For 7 crystals of space group C2/m, the volume per atom and Poisson's ratio were calculated with GFN1-xTB in tblite. The results follow.

```
crystal   volume per atom (Å³)  Poisson's ratio
Si5Sn                    23.42           0.3022
Zr2HfWS8                 22.79           0.2811
Ru3PbO8                  11.81           0.3046
V3CN2                     8.43           0.2906
Ti5C2N3                   9.47           0.2897
IrRu3O8                  10.79           0.3291
HfV3C4                    9.33           0.2829
```

No clear relation between Poisson's ratio and volume per atom is apparent in this table. The Poisson's ratio hardly separates Zr2HfWS8 (0.2811) from HfV3C4 (0.2829). Their volumes per atom, 22.79 Å³ and 9.33 Å³, differ distinctly.